We calculated the band gap and formation energy of 12 crystals of two elements with HSE06, using VASP, and collected the results in the table below. The mean atomic mass in the table comes straight from the formula, not from the calculations.

<table>
<tr><th>crystal</th><th>structure</th><th>band gap (eV)</th><th>mean atomic mass (u)</th><th>formation energy (eV/atom)</th></tr>
<tr><td>Mg3N2</td><td>R-3c</td><td>2.36</td><td>20</td><td>−0.77</td></tr>
<tr><td>Mg2C</td><td>antifluorite</td><td>1.40</td><td>20</td><td>0.21</td></tr>
<tr><td>ZnS</td><td>rock salt</td><td>0.71</td><td>49</td><td>−0.62</td></tr>
<tr><td>ZnS</td><td>P4_2/mnm</td><td>3.44</td><td>49</td><td>−0.90</td></tr>
<tr><td>Ta2O5</td><td>Cmmm</td><td>3.60</td><td>63</td><td>−2.96</td></tr>
<tr><td>Ta2O5</td><td>Pbam</td><td>4.49</td><td>63</td><td>−2.89</td></tr>
<tr><td>HfO2</td><td>Pnma</td><td>4.94</td><td>70</td><td>−3.62</td></tr>
<tr><td>RuGe</td><td>CsCl type</td><td>0.00</td><td>87</td><td>−0.41</td></tr>
<tr><td>SnSe2</td><td>Fd-3m</td><td>1.14</td><td>92</td><td>−0.39</td></tr>
<tr><td>PdTe</td><td>NiAs type</td><td>0.00</td><td>117</td><td>−0.48</td></tr>
<tr><td>TlCl</td><td>rock salt</td><td>3.33</td><td>120</td><td>−1.06</td></tr>
<tr><td>Au3Rh</td><td>Cu3Au type</td><td>0.00</td><td>173</td><td>0.19</td></tr>
</table>

Broadly speaking, the crystals whose band gap is larger are the ones whose formation energy is lower. The trend does not hold for Mg2C and PdTe. The band gap is 1.40 eV for Mg2C and 0.00 eV for PdTe, while the formation energy is 0.21 eV/atom for Mg2C, which is higher than the −0.48 eV/atom of PdTe.